Here we look at 8 crystals that contain nickel. For each one the table gives mean nearest-neighbour distance and density, calculated with BLYP using SIESTA 5.4.2.

\begin{tabular}{lrrr}
\hline
crystal & structure & mean nearest-neighbour distance (Å) & density (g/cm³) \\
\hline
Zr2InNi2 & P4/mbm & 2.6928 & 7.680 \\
CoNiIrSi6 & I4mm & 2.4034 & 5.968 \\
Ta2Ni & I4/mcm & 2.6002 & 14.344 \\
NiCu & P4/mmm & 2.5405 & 8.608 \\
NiSi & NiAs type & 2.3970 & 5.338 \\
Al3NiCu & P3m1 & 2.4669 & 4.521 \\
MnCoNiPt & Pmmm & 2.6616 & 11.407 \\
Ta4NiPt & I422 & 2.6683 & 15.573 \\
\hline
\end{tabular}

Compare the columns for density and mean nearest-neighbour distance. Where the density is higher, the mean nearest-neighbour distance is mostly larger too. Ta2Ni and Zr2InNi2 go against this tendency. Ta2Ni has the higher density of the two (14.344 g/cm³ and 7.680 g/cm³), but its mean nearest-neighbour distance of 2.6002 Å is smaller than that of Zr2InNi2, which is 2.6928 Å.